Listed are 16 crystals of space group Pmmm with their density, density of states near the Fermi level and volume per atom, each calculated with LDA in VASP 6.6.1.

```json
[
  {"crystal": "CuPt3", "density (g/cm³)": 19.200, "DOS within 0.2 eV of the Fermi level (states/eV per atom)": 1.32, "volume per atom (Å³)": 14.028},
  {"crystal": "AgPtW3Mo3", "density (g/cm³)": 15.694, "DOS within 0.2 eV of the Fermi level (states/eV per atom)": 0.65, "volume per atom (Å³)": 15.108},
  {"crystal": "AlIrWMo", "density (g/cm³)": 14.298, "DOS within 0.2 eV of the Fermi level (states/eV per atom)": 0.48, "volume per atom (Å³)": 14.488},
  {"crystal": "MnFeNi4Pt2", "density (g/cm³)": 13.061, "DOS within 0.2 eV of the Fermi level (states/eV per atom)": 0.99, "volume per atom (Å³)": 11.693},
  {"crystal": "HfTaSi2", "density (g/cm³)": 10.855, "DOS within 0.2 eV of the Fermi level (states/eV per atom)": 0.50, "volume per atom (Å³)": 15.895},
  {"crystal": "MnFeCo3Pd3", "density (g/cm³)": 10.570, "DOS within 0.2 eV of the Fermi level (states/eV per atom)": 1.31, "volume per atom (Å³)": 11.917},
  {"crystal": "Co4Ni3Cu", "density (g/cm³)": 9.717, "DOS within 0.2 eV of the Fermi level (states/eV per atom)": 1.25, "volume per atom (Å³)": 10.154},
  {"crystal": "Pt3PbS4", "density (g/cm³)": 9.360, "DOS within 0.2 eV of the Fermi level (states/eV per atom)": 0.41, "volume per atom (Å³)": 20.418},
  {"crystal": "TiTaSi2", "density (g/cm³)": 8.117, "DOS within 0.2 eV of the Fermi level (states/eV per atom)": 0.53, "volume per atom (Å³)": 14.575},
  {"crystal": "AlAuPbAs2", "density (g/cm³)": 7.264, "DOS within 0.2 eV of the Fermi level (states/eV per atom)": 0.34, "volume per atom (Å³)": 26.561},
  {"crystal": "Zn3TeC", "density (g/cm³)": 6.691, "DOS within 0.2 eV of the Fermi level (states/eV per atom)": 0.22, "volume per atom (Å³)": 16.665},
  {"crystal": "Pd3PbS4", "density (g/cm³)": 6.670, "DOS within 0.2 eV of the Fermi level (states/eV per atom)": 0.37, "volume per atom (Å³)": 20.376},
  {"crystal": "AlCuPbAs2", "density (g/cm³)": 6.018, "DOS within 0.2 eV of the Fermi level (states/eV per atom)": 0.36, "volume per atom (Å³)": 24.698},
  {"crystal": "Ni3PbS4", "density (g/cm³)": 5.983, "DOS within 0.2 eV of the Fermi level (states/eV per atom)": 0.47, "volume per atom (Å³)": 17.746},
  {"crystal": "Ti3NbSi4", "density (g/cm³)": 5.106, "DOS within 0.2 eV of the Fermi level (states/eV per atom)": 0.57, "volume per atom (Å³)": 14.181},
  {"crystal": "LiAlPbP2", "density (g/cm³)": 4.457, "DOS within 0.2 eV of the Fermi level (states/eV per atom)": 0.39, "volume per atom (Å³)": 22.585}
]
```

Where the density of states near the Fermi level is higher, the volume per atom is mostly smaller. An exception is LiAlPbP2: its density of states near the Fermi level is higher than that of Zn3TeC (0.39 states/eV per atom against 0.22 states/eV per atom), yet its volume per atom is larger (22.585 Å³ against 16.665 Å³). In the series Ni3PbS4 17.746 Å³, Pd3PbS4 20.376 Å³, Pt3PbS4 20.418 Å³, one element descends its group and the volume per atom grows steadily.